**Lattice parameter c and mean nearest-neighbour distance across a set of crystals of space group P-42m that contain nitrogen**

In SevenNet, with SevenNet-l3i5+D3(BJ), the lattice parameter c and mean nearest-neighbour distance were calculated for 8 crystals of space group P-42m that contain nitrogen, and the table reports the results. The mean atomic mass is not a calculated result but follows from the formula.

```
crystal	mean atomic mass (u)	c (Å)	mean nearest-neighbour distance (Å)
Sc2GaInN4	41.31	4.74	2.04
Y2ScAlN4	38.22	4.87	2.05
GaInB2N4	32.77	4.48	1.74
ScAlB2N4	18.70	4.28	1.73
ScAl2GaN4	28.08	4.57	1.94
ScAlGa2N4	33.43	4.53	1.94
Al2GaInN4	36.82	4.56	1.94
Y2GaInN4	52.30	4.87	2.09
```

Where the mean nearest-neighbour distance is larger, the lattice parameter c is usually larger too.